Net spin moment per atom and formation energy in a set of crystals of space group P3m1 that contain nitrogen

For 9 crystals of space group P3m1 that contain nitrogen, the table gives the net spin moment per atom and formation energy. These values come from calculations with PBEsol, carried out in Quantum ESPRESSO. The mean atomic mass comes straight from the formula and is not an outcome of the calculations.

```json
[
  {"crystal": "TiCrN2", "net moment per atom (μB)": 0.527, "formation energy (eV/atom)": -1.250, "mean atomic mass (u)": 32},
  {"crystal": "TiNbCrN3", "net moment per atom (μB)": 0.375, "formation energy (eV/atom)": -1.242, "mean atomic mass (u)": 39},
  {"crystal": "VAlAsN", "net moment per atom (μB)": 0.511, "formation energy (eV/atom)": -0.312, "mean atomic mass (u)": 42},
  {"crystal": "Ti2Nb3CrN6", "net moment per atom (μB)": 0.183, "formation energy (eV/atom)": -1.364, "mean atomic mass (u)": 43},
  {"crystal": "VMoN2", "net moment per atom (μB)": 0.014, "formation energy (eV/atom)": -0.692, "mean atomic mass (u)": 44},
  {"crystal": "CrRu2WN4", "net moment per atom (μB)": 0.221, "formation energy (eV/atom)": -0.070, "mean atomic mass (u)": 62},
  {"crystal": "Zr2Ta3CrN6", "net moment per atom (μB)": 0.204, "formation energy (eV/atom)": -1.165, "mean atomic mass (u)": 72},
  {"crystal": "HfCrWN3", "net moment per atom (μB)": 0.000, "formation energy (eV/atom)": -0.846, "mean atomic mass (u)": 76},
  {"crystal": "Ta4CrW3N8", "net moment per atom (μB)": 0.152, "formation energy (eV/atom)": -0.867, "mean atomic mass (u)": 90}
]
```

The largest net spin moment per atom in the table belongs to TiCrN2, at 0.527 μB, and the smallest to HfCrWN3, at 0.000 μB. The net spin moment per atom and the mean atomic mass tend to run against each other. Where the net spin moment per atom is larger, the mean atomic mass is mostly lower. One exception is CrRu2WN4 compared with Ti2Nb3CrN6. Although the net spin moment per atom of CrRu2WN4 is larger, at 0.221 μB against 0.183 μB, its mean atomic mass of 62 u is higher than the 43 u of Ti2Nb3CrN6.

Calculations of this kind do not show whether all of these crystals can be made, and some of them exist only on paper.